Calculated values of volume per atom and density follow for 17 crystals of space group I4mm. Method: SevenNet-0. Program: SevenNet. The mean atomic mass is not a calculated result. It follows from the formula.

```
crystal    mean atomic mass (u)  volume per atom (Å³)  density (g/cm³)
CaMgSnO4                   35.3                 13.53            4.332
WSnO5                      54.6                 19.37            4.685
LaMgTiO4                   39.3                 12.98            5.028
KLi2AuO2                   47.0                 15.19            5.138
CaLaAlO4                   38.6                 12.32            5.200
SrLaAlO4                   45.4                 12.94            5.822
Sr3ZrIrO7                  54.9                 14.65            6.217
LaYCdO4                    57.7                 15.35            6.248
BaLaAlO4                   52.5                 13.93            6.253
BaCo2AsP                   72.2                 19.07            6.287
LuMgScO4                   44.0                 11.43            6.396
ScIrSi3                    64.3                 16.14            6.614
LaIrSi3                    83.1                 18.37            7.511
ErMn2AlAs                  75.8                 16.52            7.622
InBiSeO2                   87.0                 17.58            8.214
In2Ni3Pd                   85.4                 15.70            9.029
HfNbPb2O6                  78.2                 14.24            9.119
```

HfNbPb2O6 has the highest density in the table, at 9.119 g/cm³. CaMgSnO4 has the lowest, at 4.332 g/cm³. Sorting by density roughly sorts by mean atomic mass too. A higher density mostly means a higher mean atomic mass.

LuMgScO4 and WSnO5 go against this. LuMgScO4 has the higher density (6.396 g/cm³ against 4.685 g/cm³), yet its mean atomic mass is lower: 44.0 u against 54.6 u. WSnO5 has the heavier atoms but is still the less dense of the two. Its atoms take up more room: 19.37 Å³ per atom against 11.43 Å³ for LuMgScO4. Density is mean atomic mass over volume per atom, so this accounts for the difference.